Here, 16 crystals of space group Pm-3m that contain carbon are listed with their density of states near the Fermi level and lattice parameter a. Each value was computed with SCAN in VASP 6.6.1.

| crystal | DOS within 0.2 eV of the Fermi level (states/eV per atom) | a (Å) |
|---|---|---|
| ZrRu3C | 0.27 | 4.06 |
| V4CN3 | 0.76 | 4.11 |
| ScAg3C | 0.75 | 4.32 |
| Ta4CN3 | 0.41 | 4.40 |
| Hf4CN3 | 0.26 | 4.52 |
| Sc3CdC | 1.11 | 4.54 |
| Zr4CN3 | 0.29 | 4.61 |
| ScCd3C | 0.42 | 4.61 |
| ScHg3C | 0.48 | 4.65 |
| In4CN3 | 0.32 | 4.69 |
| Lu3AlC | 0.14 | 4.70 |
| Lu3TlC | 0.08 | 4.72 |
| Lu3InC | 0.11 | 4.73 |
| Y3PbC | 0.45 | 4.90 |
| La3PbC | 0.48 | 5.22 |
| La3TlC | 0.53 | 5.22 |

I could not find a clear trend between the density of states near the Fermi level and the lattice parameter a in this table.